For 14 crystals that contain bismuth, the band gap, mean nearest-neighbour distance and density were calculated with PBE+D3 using CP2K, and the results are gathered in the following table. It should be kept in mind that the mean atomic mass is determined by the formula and is not an outcome of the calculations.

```
crystal	structure	mean atomic mass (u)	band gap (eV)	mean nearest-neighbour distance (Å)	density (g/cm³)
Zn3Bi2S2Cl8	C2/m	64	2.54	2.56	4.359
ZnCdBi4S8	I-4	91	1.08	2.56	5.740
AgBiO2	P6_3/mmc	87	0.67	2.17	7.600
AgBiO2	Pmc2_1	87	0.63	2.28	8.924
Bi3SbTe3SeS2	Cm	127	0.51	2.86	6.872
Bi2Se3	R-3m	131	0.20	2.93	7.475
RbBi2	cubic Laves	168	0.00	3.62	7.391
Bi6TeSe5	P3m1	148	0.00	2.97	7.976
Zn4Bi2S	P4/mmm	102	0.00	2.76	6.848
SnBi4	I4/mmm	191	0.00	3.41	10.200
Bi2TeO2	I4/mmm	116	0.00	2.59	9.197
BiSb3Se6	R3m	105	0.00	2.88	6.276
GaBi	zinc blende	139	0.00	2.78	7.027
Ca2ZnBi2	Ibam	113	0.00	2.95	6.227
```

Of all the crystals listed, RbBi2 shows the largest mean nearest-neighbour distance (3.62 Å), while the smallest mean nearest-neighbour distance belongs to AgBiO2 (P6_3/mmc) (2.17 Å). The mean nearest-neighbour distance and the mean atomic mass broadly move together in this set, so that crystals with a larger mean nearest-neighbour distance mostly show a higher mean atomic mass as well. The comparison between Ca2ZnBi2 and GaBi does not fit this picture. The mean nearest-neighbour distance of Ca2ZnBi2 is 2.95 Å, larger than the 2.78 Å of GaBi, but the mean atomic mass of Ca2ZnBi2 is lower, at 113 u compared with 139 u. The comparison of BiSb3Se6 with Bi2TeO2 gives a further exception. Here the larger mean nearest-neighbour distance belongs to BiSb3Se6 (2.88 Å, against 2.59 Å for Bi2TeO2), while the mean atomic mass of BiSb3Se6, at 105 u, is lower than the 116 u found for Bi2TeO2. A close match in mean nearest-neighbour distance does not guarantee a similar mean atomic mass: Zn3Bi2S2Cl8 and Bi2TeO2, with 2.56 Å and 2.59 Å, have a mean atomic mass of 64 u and 116 u respectively.